### Computed gap between filled and empty levels and maximum atomic spin moment of point defects in crystals that contain lanthanum

Calculations with WC in SIESTA supplied the gap between filled and empty levels and maximum atomic spin moment of the 9 point defects in crystals that contain lanthanum shown in the table. The calculations start from structures that had already been relaxed with PBE.

\begin{tabular}{lrrrr}
\hline
crystal & crystal structure & defect & gap between filled and empty levels (eV) & max. spin moment of an atom (μB) \\
\hline
La2O3 & P-3m1 & Ba-doped, cell of 30 atoms & 0.0 & 0.089 \\
La3Al2GaO9 & P-3m1 & Al vacancy, cell of 44 atoms & 0.0 & 0.380 \\
LaZnPO & P4/nmm & Zn vacancy, −2.4\% biaxial strain in the (001) plane, cell of 31 atoms & 0.0 & 0.000 \\
LaClO & P4/nmm & S-doped, cell of 24 atoms & 0.2 & 0.633 \\
LaSc2AlO6 & R3 & Sn-doped, cell of 40 atoms & 0.3 & 0.329 \\
LaCl3 & P6\_3/m & Se-doped, cell of 24 atoms & 0.4 & 0.757 \\
Sr2LaFeO6 & R-3 & Ba-doped, cell of 30 atoms & 0.6 & 2.443 \\
LaAlO3 & I4/mcm & F interstitial, cell of 41 atoms & 1.2 & 0.443 \\
La2CrAlO6 & R-3 & La-on-Al antisite, cell of 40 atoms & 1.4 & 2.642 \\
\hline
\end{tabular}

Where the maximum atomic spin moment is larger, the gap between filled and empty levels is usually larger too. Se-doped LaCl3 has a larger maximum atomic spin moment than the F interstitial in LaAlO3 (0.757 μB against 0.443 μB), yet its gap between filled and empty levels is smaller, at 0.4 eV against 1.2 eV.